Crystals of four elements, calculated volume per atom, transverse speed of sound and longitudinal speed of sound

Logged here are 12 crystals of four elements with their volume per atom, transverse speed of sound and longitudinal speed of sound, computed at the SevenNet-l3i5 level using SevenNet.

\begin{tabular}{lrrrr}
\hline
crystal & structure & volume per atom (Å³) & transverse speed of sound (km/s) & longitudinal speed of sound (km/s) \\
\hline
AlCdBiTe & R3m & 34.93 & 1.38 & 2.990 \\
ZrHfNbN3 & I4mm & 11.70 & 3.33 & 6.556 \\
AlRuBi2O6 & R-3 & 11.88 & 2.38 & 4.538 \\
Ba2NbFeO6 & P4/mmm & 14.01 & 3.65 & 6.364 \\
LaLuAl2O6 & R3 & 10.78 & 3.66 & 6.390 \\
Ba3Nb2SnO9 & Cmmm & 14.57 & 3.39 & 6.112 \\
Ba3PbS2O10 & Cm & 18.19 & 1.33 & 2.994 \\
Th4AsP3Te4 & I-42m & 26.69 & 1.61 & 3.487 \\
VCo2PdSi2 & P2\_1/m & 12.42 & 2.84 & 6.039 \\
MgGaInO4 & Imma & 12.04 & 3.38 & 6.467 \\
Cs2HgPBr6 & P4/mmm & 34.55 & 1.55 & 2.900 \\
Zr3HfNbN5 & Imm2 & 11.90 & 3.60 & 6.933 \\
\hline
\end{tabular}

Longitudinal speed of sound and volume per atom broadly run against each other here: a higher longitudinal speed of sound usually comes with a smaller volume per atom. It does not hold for Ba2NbFeO6 against AlRuBi2O6: longitudinal speed of sound 6.364 km/s against 4.538 km/s, but volume per atom 14.01 Å³ against 11.88 Å³, so the volume per atom of Ba2NbFeO6 is larger.